Calculated effective electron mass and band gap for crystals that contain zinc

The table below lists the effective electron mass and band gap of 14 crystals that contain zinc, calculated with LDA in GPAW 26.7.0. The crystal structures were relaxed with PBE+D3(BJ) before these calculations. The mean atomic mass in the table is not a calculated result. It follows directly from the formula. With LDA, calculated band gaps tend to come out smaller than measured values.

```
crystal          electron mass (mₑ)  mean atomic mass (u)  band gap (eV)
Zn2PI (R3m)                    0.14                  72.2            0.7
MgZnBr4 (P2/m)                 0.31                  68.2            3.0
ZnSnTeSe (R3m)                 0.32                  97.7            0.3
MgZnCl4 (C2/m)                 0.43                  38.6            4.1
MgZnCl4 (P2/m)                 0.43                  38.6            4.0
MgZnI4 (P2/m)                  0.47                  99.5            1.8
ZnSnBr6 (R3)                   0.48                  82.9            1.7
ZnSn3O4 (Pmm2)                 0.49                  60.7            0.5
ZnSn3O4 (P4mm)                 0.52                  60.7            1.0
ZnPb2I6 (P3m1)                 0.55                 137.9            1.3
CaZnCl4 (P2/m)                 0.58                  41.2            3.5
ZnCdCl4 (P2/m)                 0.73                  53.3            3.4
ZnCd2Cl6 (C2/m)                0.78                  55.9            3.3
Mg2ZnCl6 (C2/m)                1.08                  36.3            4.4
```

In general, where the mean atomic mass is higher, the band gap is smaller, with some exceptions. MgZnI4 does not fit this tendency. Its mean atomic mass is higher than that of ZnSn3O4 (Pmm2) (99.5 u against 60.7 u), yet its band gap is larger (1.8 eV against 0.5 eV).